# Density of states near the Fermi level and maximum atomic spin moment of point defects in crystals that contain oxygen, calculated values

For 16 point defects in crystals that contain oxygen, the density of states near the Fermi level and maximum atomic spin moment were computed with PBE in VASP. The table shows them.

```json
[
  {"crystal": "NiAgO2", "crystal structure": "R-3m", "defect": "O vacancy, cell of 27 atoms", "DOS within 0.4 eV of the Fermi level (states/eV per atom)": 0.43, "max. spin moment of an atom (μB)": 0.80},
  {"crystal": "CuO", "crystal structure": "P6_3mc", "defect": "B-doped, cell of 36 atoms", "DOS within 0.4 eV of the Fermi level (states/eV per atom)": 1.01, "max. spin moment of an atom (μB)": 0.29},
  {"crystal": "TiVO4", "crystal structure": "Cmmm", "defect": "Al-doped, cell of 24 atoms", "DOS within 0.4 eV of the Fermi level (states/eV per atom)": 0.35, "max. spin moment of an atom (μB)": 0.85},
  {"crystal": "Cu4SiGeO8", "crystal structure": "I-4", "defect": "6.25% N", "DOS within 0.4 eV of the Fermi level (states/eV per atom)": 0.65, "max. spin moment of an atom (μB)": 0.58},
  {"crystal": "VIr2RuO8", "crystal structure": "Cmm2", "defect": "O vacancy (site 3 of 4), cell of 23 atoms", "DOS within 0.4 eV of the Fermi level (states/eV per atom)": 0.59, "max. spin moment of an atom (μB)": 0.78},
  {"crystal": "LiCoO2", "crystal structure": "P4/mmm", "defect": "12.5% F", "DOS within 0.4 eV of the Fermi level (states/eV per atom)": 0.67, "max. spin moment of an atom (μB)": 2.08},
  {"crystal": "TaVO4", "crystal structure": "Cmmm", "defect": "Ta vacancy, cell of 23 atoms", "DOS within 0.4 eV of the Fermi level (states/eV per atom)": 0.24, "max. spin moment of an atom (μB)": 1.00},
  {"crystal": "LiCo2O4", "crystal structure": "P2/m", "defect": "Co vacancy (site 1 of 2), cell of 27 atoms", "DOS within 0.4 eV of the Fermi level (states/eV per atom)": 0.52, "max. spin moment of an atom (μB)": 0.72},
  {"crystal": "TiIrO4", "crystal structure": "Cmmm", "defect": "Ru-doped, cell of 24 atoms", "DOS within 0.4 eV of the Fermi level (states/eV per atom)": 0.43, "max. spin moment of an atom (μB)": 0.86},
  {"crystal": "VO2", "crystal structure": "P4_2/mnm", "defect": "Hf-doped, cell of 24 atoms", "DOS within 0.4 eV of the Fermi level (states/eV per atom)": 0.46, "max. spin moment of an atom (μB)": 1.16},
  {"crystal": "CaIrO3", "crystal structure": "Cmcm", "defect": "O vacancy (4-fold site), cell of 29 atoms", "DOS within 0.4 eV of the Fermi level (states/eV per atom)": 0.52, "max. spin moment of an atom (μB)": 0.35},
  {"crystal": "Fe4O3F5", "crystal structure": "Amm2", "defect": "O vacancy (site 2 of 3), cell of 23 atoms", "DOS within 0.4 eV of the Fermi level (states/eV per atom)": 0.48, "max. spin moment of an atom (μB)": 3.66},
  {"crystal": "MgFeO2", "crystal structure": "R-3m", "defect": "O interstitial, cell of 29 atoms", "DOS within 0.4 eV of the Fermi level (states/eV per atom)": 0.33, "max. spin moment of an atom (μB)": 3.67},
  {"crystal": "MnZn5O6", "crystal structure": "P3m1", "defect": "20% Ga", "DOS within 0.4 eV of the Fermi level (states/eV per atom)": 0.10, "max. spin moment of an atom (μB)": 4.39},
  {"crystal": "V2AlO4", "crystal structure": "I4_1/amd", "defect": "Fe-doped, cell of 28 atoms", "DOS within 0.4 eV of the Fermi level (states/eV per atom)": 0.40, "max. spin moment of an atom (μB)": 3.42},
  {"crystal": "TiTaO4", "crystal structure": "I4_1md", "defect": "Mn-doped, cell of 36 atoms", "DOS within 0.4 eV of the Fermi level (states/eV per atom)": 0.35, "max. spin moment of an atom (μB)": 4.32}
]
```

- The density of states near the Fermi level and the maximum atomic spin moment mostly run opposite: where the density of states near the Fermi level is higher, the maximum atomic spin moment tends to be smaller.
- Compare the O vacancy in Fe4O3F5 with Al-doped TiVO4: density of states near the Fermi level 0.48 states/eV per atom against 0.35 states/eV per atom, maximum atomic spin moment 3.66 μB against 0.85 μB. The density of states near the Fermi level of the O vacancy in Fe4O3F5 is higher, and still its maximum atomic spin moment is larger.
- The density of states near the Fermi level ranges from 0.10 states/eV per atom for MnZn5O6 with 20% Ga to 1.01 states/eV per atom for B-doped CuO.